### Point defects in crystals that contain iridium: density of states near the Fermi level, change in volume per atom and distance to the site's neighbours

Using VASP with PBEsol, density of states near the Fermi level, change in volume per atom and distance to the site's neighbours were computed for 12 point defects in crystals that contain iridium, and these values make up the table below.

```
crystal      crystal structure                                           defect  DOS within 0.4 eV of the Fermi level (states/eV per atom)  change in volume (%)  mean distance to neighbours (Å)
Li2GaIr                  F-43m                       Zn-doped, cell of 32 atoms                                                       0.28                   0.1                           2.5664
Ni2Ir3RuSi3               P3m1                       Al-doped, cell of 36 atoms                                                       0.70                   0.6                           2.6350
PdIr2                   I4/mmm  20% In, −0.8% biaxial strain in the (001) plane                                                       1.09                   1.9                           2.7796
Al4CuIr                   I422                       Ni-doped, cell of 24 atoms                                                       0.39                  −1.6                           2.4997
PdIrGe                  P4/nmm                       Bi-doped, cell of 24 atoms                                                       0.69                   2.9                           2.6713
IrS2                      Pa-3                                         12.5% Sb                                                       0.59                   5.3                           2.5943
PdIrSi2                 Pmn2_1                                         12.5% Zn                                                       0.24                   0.1                           2.6355
BaIr2B2                 I4/mmm                        O-doped, cell of 25 atoms                                                       0.32                   2.1                           2.3782
NiPtIr2Si4                  Pm                       Zn-doped, cell of 32 atoms                                                       0.23                  −0.4                           2.5834
LiIr3                     Imm2                                         16.7% Pd                                                       0.70                   0.2                           2.6691
IrRu                      R-3m                       Fe-doped, cell of 32 atoms                                                       0.95                  −0.4                           2.6715
TiIrO4                    Cmmm                        N-doped, cell of 24 atoms                                                       0.39                   0.3                           1.9392
```

Density of states near the Fermi level and distance to the site's neighbours tend to move together here, a higher density of states near the Fermi level mostly coming with a larger distance to the site's neighbours. Compare N-doped TiIrO4 with Zn-doped NiPtIr2Si4. With 0.39 states/eV per atom against 0.23 states/eV per atom, N-doped TiIrO4 has the higher density of states near the Fermi level, and still its distance to the site's neighbours is smaller: 1.9392 Å against 2.5834 Å.